## Crystals with the rock-salt structure compared by density of states near the Fermi level and Fermi velocity

The table below lists the density of states near the Fermi level and Fermi velocity of 13 crystals with the rock-salt structure, calculated with r2SCAN in VASP 6.6.1. The geometries are taken from an earlier relaxation carried out with PBE. Unlike the other columns, the mean atomic mass comes from the formula alone and not from the calculations.

<table>
<tr><th>crystal</th><th>DOS within 0.2 eV of the Fermi level (states/eV per atom)</th><th>mean atomic mass (u)</th><th>mean Fermi velocity (×10⁵ m/s)</th></tr>
<tr><td>HfN</td><td>0.30</td><td>96.2</td><td>10.884</td></tr>
<tr><td>TaC</td><td>0.31</td><td>96.5</td><td>9.928</td></tr>
<tr><td>ZrN</td><td>0.33</td><td>52.6</td><td>10.460</td></tr>
<tr><td>NbC</td><td>0.35</td><td>52.5</td><td>8.436</td></tr>
<tr><td>ZnTe</td><td>0.44</td><td>96.5</td><td>5.970</td></tr>
<tr><td>InSi</td><td>0.48</td><td>71.5</td><td>12.522</td></tr>
<tr><td>ZrAs</td><td>0.49</td><td>83.1</td><td>7.484</td></tr>
<tr><td>SiSn</td><td>0.52</td><td>73.4</td><td>12.991</td></tr>
<tr><td>NbP</td><td>0.70</td><td>61.9</td><td>7.296</td></tr>
<tr><td>FeN</td><td>0.73</td><td>34.9</td><td>5.000</td></tr>
<tr><td>NbAs</td><td>0.88</td><td>83.9</td><td>5.661</td></tr>
<tr><td>TmN</td><td>2.26</td><td>91.5</td><td>1.006</td></tr>
<tr><td>ErS</td><td>3.55</td><td>99.7</td><td>0.698</td></tr>
</table>

There is a broad tendency for the Fermi velocity to move opposite to the density of states near the Fermi level, so that a higher density of states near the Fermi level mostly comes with a lower Fermi velocity. Not every pair follows it, however. For SiSn the density of states near the Fermi level is 0.52 states/eV per atom and for TaC it is 0.31 states/eV per atom, so SiSn has the higher density of states near the Fermi level, but its Fermi velocity of 12.991 ×10⁵ m/s is higher than the 9.928 ×10⁵ m/s found for TaC. InSi is also an exception when set beside ZrN, because its density of states near the Fermi level of 0.48 states/eV per atom is higher than the 0.33 states/eV per atom of ZrN while its Fermi velocity of 12.522 ×10⁵ m/s is higher than the 10.460 ×10⁵ m/s of ZrN. The highest density of states near the Fermi level in the set belongs to ErS (3.55 states/eV per atom), and the lowest belongs to HfN (0.30 states/eV per atom).